Listed below are the maximum shift of a host atom and outward shift of the neighbours of 14 niobium vacancies, each of them calculated at the PBEsol level with VASP.

```
crystal     crystal structure                                                                  defect  max. shift of a host atom (Å)  mean outward shift of neighbours (Å)
Nb7MoN8                  Pmm2                              Nb vacancy (site 5 of 5), cell of 31 atoms                            0.1                                  0.04
NbP                    I4_1md                                            Nb vacancy, cell of 35 atoms                            0.1                                 -0.04
NbCr2             cubic Laves                                            Nb vacancy, cell of 23 atoms                            0.1                                 -0.04
Ta2NbN3                   P-6                                            Nb vacancy, cell of 35 atoms                            0.1                                  0.06
HfNb3N4                  Imm2                              Nb vacancy (site 1 of 2), cell of 31 atoms                            0.1                                  0.06
Nb3Al                   Pm-3n                                            Nb vacancy, cell of 31 atoms                            0.1                                  0.02
TaNb7N8                  Fmm2                              Nb vacancy (site 1 of 4), cell of 31 atoms                            0.1                                  0.10
Nb4GaSe8                F-43m                                            Nb vacancy, cell of 25 atoms                            0.2                                 -0.01
TaNbCN                 P6_3mc  Nb vacancy, −0.8% biaxial strain in the (0001) plane, cell of 31 atoms                            0.2                                  0.02
TaNb3O8                  Cmmm                              Nb vacancy (site 2 of 2), cell of 23 atoms                            0.3                                  0.14
HfNbO4                P-42_1m                                            Nb vacancy, cell of 23 atoms                            0.3                                  0.17
Sr3TiNb2O9              P-3m1                                            Nb vacancy, cell of 29 atoms                            0.4                                  0.11
LiNbO3                    R3c                                            Nb vacancy, cell of 39 atoms                            0.6                                  0.31
YNbO4                    P2/c                                            Nb vacancy, cell of 23 atoms                            0.6                                  0.24
```

There is a general tendency for the outward shift of the neighbours to increase along with the maximum shift of a host atom: a larger maximum shift of a host atom usually goes together with a larger outward shift of the neighbours. An exception can be seen in the Nb vacancy in Nb4GaSe8 compared with the Nb vacancy in Ta2NbN3, since the Nb vacancy in Nb4GaSe8 has a larger maximum shift of a host atom (0.2 Å as opposed to 0.1 Å) but a smaller outward shift of the neighbours (-0.01 Å as opposed to 0.06 Å). The comparison of the Nb vacancy in TaNbCN with the Nb vacancy in TaNb7N8 gives a further exception. Here the larger maximum shift of a host atom belongs to the Nb vacancy in TaNbCN (0.2 Å, against 0.1 Å for the Nb vacancy in TaNb7N8), while the outward shift of the neighbours of the Nb vacancy in TaNbCN, at 0.02 Å, is smaller than the 0.10 Å found for the Nb vacancy in TaNb7N8. The 5 crystals that contain oxygen have a mean outward shift of the neighbours of 0.19 Å, while the remaining ones have a mean of 0.02 Å.